For 18 films that contain vanadium, the net spin moment per atom and surface energy were obtained from PBEsol calculations in the unnamed plane-wave code and are collected in the following table.

| crystal | crystal structure | film | net moment per atom (μB) | surface energy (J/m²) |
|---|---|---|---|---|
| V2Mn2O7(110) | C2/m | 5.0 Å | 0.909 | 0.60 |
| V2O3(0001) | R-3c | 4.7 Å | 0.756 | 1.89 |
| CsVBr3(11-20) | P6_3/mmc | 14.9 Å | 0.594 | 0.14 |
| NbVO4(010) | P2_1/c | 9.4 Å | 0.333 | 0.99 |
| VO2(101) | P4_2/mnm | 11.9 Å | 0.333 | 1.01 |
| TaVO4(010) | Cmmm | 13.3 Å | 0.333 | 0.60 |
| V8Au(100) | I4/mmm | 8.9 Å | 0.331 | 3.05 |
| Mg4VO5(001) | I4/m | 8.5 Å | 0.295 | 1.06 |
| VInO3(001) | Pnma | 7.8 Å | 0.267 | 0.97 |
| MgVO3(010) | Cmcm | 20.3 Å | 0.200 | 0.81 |
| VTl2CS(11-20) | P-6m2 | 5.2 Å | 0.200 | 0.63 |
| VWO4(100) | Cmmm | 6.6 Å | 0.198 | 0.90 |
| V2MnFe(110) | P4/mmm | 6.0 Å | 0.176 | 3.10 |
| HfVN2(11-20) | P-6m2 | 8.9 Å | 0.173 | 1.66 |
| HfVSe4(001) | P2_1/c | 6.0 Å | 0.167 | 0.61 |
| V2CuO6(100) | P-1 | 13.8 Å | 0.111 | 0.45 |
| VCo6Ge6(10-11) | P6/mmm | 11.2 Å | 0.076 | 1.80 |
| VCo2Sn(110) | Heusler | 4.2 Å | 0.000 | 1.54 |

For the crystals in the table, the surface energy gives no clear indication of the net spin moment per atom. The net spin moment per atom ranges from 0.000 μB for VCo2Sn(110) to 0.909 μB for V2Mn2O7(110). The surface energy of V2Mn2O7(110) and HfVSe4(001) is almost the same (0.60 J/m² and 0.61 J/m²), but their net spin moment per atom differs clearly (0.909 μB and 0.167 μB).